Mean nearest-neighbour distance and basal-plane lattice thermal conductivity at 300 K across crystals of space group R3m that contain nitrogen

For 14 crystals of space group R3m that contain nitrogen, mean nearest-neighbour distance and basal-plane lattice thermal conductivity at 300 K were calculated with r2SCAN, using the unnamed plane-wave code. The results are tabulated below.

| crystal | mean nearest-neighbour distance (Å) | basal-plane lattice thermal conductivity at 300 K (W/(m K)) |
|---|---|---|
| AlGaIn2N4 | 1.971 | 72.08 |
| AlGa4N5 | 1.928 | 145.14 |
| InN | 2.163 | 88.44 |
| Ga3AlN4 | 1.923 | 148.34 |
| YSc2In2N5 | 2.300 | 10.39 |
| HfGe2N4 | 1.974 | 4.86 |
| GaN | 1.947 | 176.95 |
| AlN | 1.890 | 248.27 |
| Ga2In5N7 | 2.071 | 52.87 |
| YSc3InN5 | 2.287 | 11.88 |
| Ga3In2N5 | 1.991 | 66.25 |
| Ge2SnN4 | 1.979 | 21.64 |
| Sc2AlIn2N5 | 2.216 | 7.20 |
| AlIn4N5 | 2.074 | 54.45 |

A larger mean nearest-neighbour distance generally goes with a lower basal-plane lattice thermal conductivity at 300 K, though not in every case. An exception: InN has a larger mean nearest-neighbour distance than HfGe2N4 (2.163 Å, 1.974 Å), while its basal-plane lattice thermal conductivity at 300 K of 88.44 W/(m K) is higher than the 4.86 W/(m K) of HfGe2N4. In the series AlN 248.27 W/(m K), GaN 176.95 W/(m K), InN 88.44 W/(m K), each step down the group gives a lower value of basal-plane lattice thermal conductivity at 300 K.